Calculated volume per atom, isotopically pure lattice thermal conductivity at 300 K, minimum optical phonon frequency and band gap for crystals that contain gallium

For 9 crystals that contain gallium we calculated the volume per atom, isotopically pure lattice thermal conductivity at 300 K, minimum optical phonon frequency and band gap with r2SCAN in the unnamed code, and the results are gathered in the table below.

| crystal | structure | volume per atom (Å³) | lattice thermal conductivity at 300 K, single isotopes (W/(m K)) | min. optical phonon at Γ (cm⁻¹) | band gap (eV) |
|---|---|---|---|---|---|
| GaInSbAs | Pmc2_1 | 28.63 | 12.9 | 35.09 | 0.00 |
| Ga3Sb2As | Imm2 | 26.69 | 22.6 | 60.41 | 0.33 |
| Ga3In2N5 | R3m | 13.02 | 57.6 | 58.94 | 0.53 |
| Al2Ga4As3P3 | P3m1 | 21.55 | 41.6 | 45.44 | 1.44 |
| Al2Ga3N5 | R3m | 10.99 | 139.4 | 95.03 | 2.93 |
| Ga3AlAs4 | R3m | 22.79 | 35.6 | 52.92 | 1.17 |
| Al2Ga3N5 | Imm2 | 10.99 | 103.1 | 136.66 | 2.92 |
| AlGa2In2Sb5 | I-4m2 | 31.41 | 14.2 | 38.56 | 0.42 |
| GaB2P3 | P3m1 | 14.34 | 78.6 | 113.97 | 0.32 |

Crystals with a higher isotopically pure lattice thermal conductivity at 300 K mostly have a smaller volume per atom, although the trend is not strict. The tendency does not hold for AlGa2In2Sb5 and GaInSbAs. Although the isotopically pure lattice thermal conductivity at 300 K of AlGa2In2Sb5 is higher (14.2 W/(m K) against 12.9 W/(m K)), its volume per atom is larger than that of GaInSbAs (31.41 Å³ against 28.63 Å³). Averaged over the 3 crystals that contain antimony, the volume per atom is 28.91 Å³, compared with 15.61 Å³ for the rest.